I ran SevenNet-l3i5 calculations in SevenNet 0.13.0 for 11 point defects in crystals that contain cobalt, and the table gives the resulting outward shift of the neighbours and maximum shift of a host atom.

```
crystal,crystal structure,defect,mean outward shift of neighbours (Å),max. shift of a host atom (Å)
CoAgO2,R-3m,"O vacancy, cell of 27 atoms",-0.11,0.4
Al3CoAg2,P3m1,"Co-on-Ag antisite (next to 6 Ag, 3 Al and 3 Co), cell of 24 atoms",-0.09,0.3
TiCoSb,R3m,"Co-on-Sb antisite, −2% biaxial strain in the (111) plane, cell of 24 atoms",-0.07,0.1
HfCo2,cubic Laves,"Hf vacancy, cell of 23 atoms",-0.05,0.5
CoSi2,fluorite,"Si vacancy, cell of 23 atoms",-0.04,0.0
AlCo,R-3m,"Co vacancy, cell of 31 atoms",0.02,0.1
Fe3Co2,I4/mmm,"Co-on-Fe antisite (next to 8 Co), cell of 25 atoms",0.05,0.1
Al4CoCu2Ir,Cmm2,"Al-on-Co antisite, cell of 32 atoms",0.06,0.2
Al5Co,P2/m,"Al-on-Co antisite, +2% biaxial strain in the (001) plane, cell of 24 atoms",0.12,0.3
CoMoTeO6,–,"Co vacancy, sheet, cell of 35 atoms",0.17,0.3
CoCO3,R-3c,"C vacancy, cell of 39 atoms",0.38,0.4
```

The smallest outward shift of the neighbours belonged to the O vacancy in CoAgO2 (−0.11 Å) and the largest outward shift of the neighbours to the C vacancy in CoCO3 (0.38 Å). There was no clear trend between the outward shift of the neighbours and the maximum shift of a host atom in this set. Averaged over the 3 crystals that contain oxygen, the outward shift of the neighbours was 0.15 Å. For the others the mean was 0.00 Å.